Calculated elastic constant C12 and elastic constant C11 of crystals of space group P6/mmm

The table lists the elastic constant C12 and elastic constant C11 of 19 crystals of space group P6/mmm, calculated with PET-MAD-S 1.6 in UPET. Mean atomic masses are derived from the formulas, not from the calculations.

| crystal | mean atomic mass (u) | C12 (GPa) | C11 (GPa) |
|---|---|---|---|
| Sc2Zr2Al3 | 50 | 19 | 152.0 |
| MgTiB4 | 19 | 21 | 429.0 |
| Li4CuAsF3 | 25 | 25 | 68.9 |
| NaAlGa3 | 52 | 27 | 61.3 |
| NaZn3Al | 49 | 33 | 81.9 |
| BaBi2 | 185 | 44 | 58.1 |
| BaSb2 | 127 | 52 | 69.0 |
| YGa2 | 76 | 53 | 165.2 |
| LaZn3Si2 | 65 | 65 | 124.3 |
| La2Al3Ga3Pt4 | 112 | 69 | 165.8 |
| NbB2 | 38 | 73 | 430.4 |
| LaAg3B2 | 81 | 89 | 159.9 |
| WO3 | 58 | 90 | 365.2 |
| Nb4Al3 | 65 | 92 | 278.5 |
| TaB2 | 68 | 106 | 501.6 |
| LiZnC12 | 15 | 107 | 533.4 |
| Nb4Cu3 | 80 | 131 | 261.4 |
| LiInC12 | 19 | 134 | 624.8 |
| Cu3W4 | 132 | 187 | 387.4 |

A higher elastic constant C11 mostly goes with a higher elastic constant C12 in these crystals. Counter to this, MgTiB4 combines a higher elastic constant C11 than LaZn3Si2 (429.0 GPa against 124.3 GPa) with a lower elastic constant C12 (21 GPa against 65 GPa). Cu3W4 has the highest elastic constant C12 in the table, 187 GPa. The lowest is that of Sc2Zr2Al3, 19 GPa. Within the table, the 3 crystals that contain copper show a mean elastic constant C12 of 114 GPa, compared with 67 GPa for those that do not.